Here we look at 12 point defects in crystals that contain germanium. For each one, the table gives the defect formation energy and maximum gap near the Fermi level as calculated with r2SCAN using VASP 6.6.1.

| crystal | crystal structure | defect | defect formation energy (eV) | max. gap near the Fermi level (eV) |
|---|---|---|---|---|
| Si8Ge3Sn | Cm | O interstitial, cell of 25 atoms | -2.71 | 0.30 |
| Ge4Te3Se | Cm | Se-on-Te antisite (site 1 of 2), cell of 24 atoms | -0.18 | 0.48 |
| MgAg2GeTe4 | I-42m | Mg-on-Ag antisite, cell of 32 atoms | -1.25 | 0.57 |
| Si5Ge3 | Cmm2 | Si-on-Ge antisite (next to 1 Ge and 3 Si), cell of 32 atoms | -0.04 | 0.63 |
| MgGeCS | Pmm2 | S-on-Ge antisite, cell of 32 atoms | 1.90 | 0.75 |
| ZrSi4GeN8 | I-4 | N vacancy (next to 2 Si), cell of 27 atoms | 3.41 | 0.78 |
| Cd4SiGeO8 | P2/m | Si-on-Cd antisite (site 1 of 2), cell of 28 atoms | 0.68 | 1.15 |
| SiGe2Sn3N8 | Imm2 | Sn-on-Ge antisite, cell of 28 atoms | 0.38 | 1.42 |
| GeO2 | P4_2/mnm | O vacancy, cell of 47 atoms | 2.33 | 2.25 |
| SiGeSn2O8 | I-4 | Li interstitial, cell of 25 atoms | 0.22 | 2.33 |
| Si5GeN8 | Pm | Kr interstitial, cell of 29 atoms | 4.96 | 4.64 |
| Si2GeO6 | C2 | Ge-on-Si antisite, cell of 36 atoms | 3.87 | 5.29 |

The highest defect formation energy belongs to the Kr interstitial in Si5GeN8, at 4.96 eV. At the other end sits the O interstitial in Si8Ge3Sn, whose defect formation energy of -2.71 eV is the lowest in the table. As a general pattern, the defect formation energy tends to be higher where the maximum gap near the Fermi level is larger. Some crystals may not follow it. Looking closely, the Li interstitial in SiGeSn2O8 and the N vacancy in ZrSi4GeN8 do not fit the pattern. The maximum gap near the Fermi level is 2.33 eV for the Li interstitial in SiGeSn2O8 and 0.78 eV for the N vacancy in ZrSi4GeN8, while the defect formation energy is 0.22 eV for the Li interstitial in SiGeSn2O8 and 3.41 eV for the N vacancy in ZrSi4GeN8, so the defect formation energy of the Li interstitial in SiGeSn2O8 is lower. A second exception appears when we compare the Sn-on-Ge antisite in SiGe2Sn3N8 with the S-on-Ge antisite in MgGeCS. Of the two, the Sn-on-Ge antisite in SiGe2Sn3N8 has the larger maximum gap near the Fermi level (1.42 eV against 0.75 eV), yet its defect formation energy is lower than that of the S-on-Ge antisite in MgGeCS (0.38 eV against 1.90 eV). The 3 crystals that contain tin have a mean defect formation energy of -0.70 eV. For the others, the mean is 1.74 eV. All defects here are neutral. Their energies refer to atoms exchanged with the pure elements.